### Table of minimum optical phonon frequency, longitudinal speed of sound and Debye temperature: crystals that contain copper

Calculated values of minimum optical phonon frequency, longitudinal speed of sound and Debye temperature follow for 14 crystals that contain copper. Method: PBEsol. Program: unnamed code.

| crystal | structure | min. optical phonon at Γ (cm⁻¹) | longitudinal speed of sound (km/s) | elastic Debye temperature (K) |
|---|---|---|---|---|
| Cs2InCuO2 | C2/m | −124 | 2.16 | 116 |
| CdCu2SiSe4 | Ama2 | 41 | 4.00 | 220 |
| In2Cu2Au | P3m1 | 61 | 3.86 | 244 |
| AlTlCu2SeS3 | P1 | 61 | 4.49 | 270 |
| Ta3Cu2 | I4/mmm | 98 | 4.50 | 300 |
| Ba2Cu3O5 | Cmmm | 53 | 5.20 | 375 |
| InNi2Cu | P4/mmm | 126 | 5.21 | 388 |
| Nb4Cu3 | P6/mmm | 108 | 5.66 | 392 |
| NiCu7 | Fm-3m | 124 | 5.31 | 395 |
| AlCu2W | P4/mmm | 132 | 5.33 | 402 |
| CuPtIrRu | P4mm | 100 | 5.31 | 412 |
| SrCaCu2P2 | P-3m1 | 100 | 5.65 | 417 |
| CuRuMo2 | Cmmm | 70 | 6.25 | 449 |
| Nb2CuSi2 | Immm | 132 | 6.98 | 537 |

On the whole, the minimum optical phonon frequency is higher where the longitudinal speed of sound is higher. Not every pair follows the tendency. CuRuMo2 has a higher longitudinal speed of sound than InNi2Cu (6.25 km/s and 5.21 km/s), but its minimum optical phonon frequency is lower (70 cm⁻¹ and 126 cm⁻¹). Mean minimum optical phonon frequency: 21 cm⁻¹ for the 3 crystals that contain indium, 93 cm⁻¹ for the rest.

Frequencies below zero in the table are imaginary. They show that this form of the structure is not stable.